Calculated mean nearest-neighbour distance and minimum direct gap of crystals that contain oxygen

For 13 crystals that contain oxygen we give the mean nearest-neighbour distance and minimum direct gap. All values were computed with r2SCAN+D3(BJ) using VASP 6.6.1.

```
crystal    structure  mean nearest-neighbour distance (Å)  minimum direct gap (eV)
Bi2Se2O       P4/nmm                               2.5798                     0.99
W4Se5O3           Cm                               2.2405                     1.15
CdSnO2          P4mm                               2.1854                     1.23
Li2Bi2SO3       Imm2                               2.2347                     2.06
GaInO3        Cmc2_1                               1.9166                     2.22
TeSeO6            C2                               1.8323                     2.98
Li2O           Pn-3m                               1.7850                     3.80
KLaO2           R-3m                               2.5503                     4.24
H2SeO3            P1                               1.2130                     5.06
ScHO2           Pnma                               1.4417                     5.27
Si3GeO8           P3                               1.6182                     5.46
CO2             Pbcn                               1.1671                     7.25
Si2CO6            C2                               1.4814                     7.34
```

On the whole, the mean nearest-neighbour distance is smaller where the minimum direct gap is larger. KLaO2 and CdSnO2 go against this: KLaO2 has the larger minimum direct gap (4.24 eV against 1.23 eV), yet its mean nearest-neighbour distance is larger (2.5503 Å against 2.1854 Å).

Si3GeO8 and H2SeO3 are a further exception. Si3GeO8 has the larger minimum direct gap (5.46 eV against 5.06 eV), yet its mean nearest-neighbour distance of 1.6182 Å is larger than that of H2SeO3, which is 1.2130 Å. Si2CO6 has the largest minimum direct gap in the table (7.34 eV) and Bi2Se2O the smallest (0.99 eV).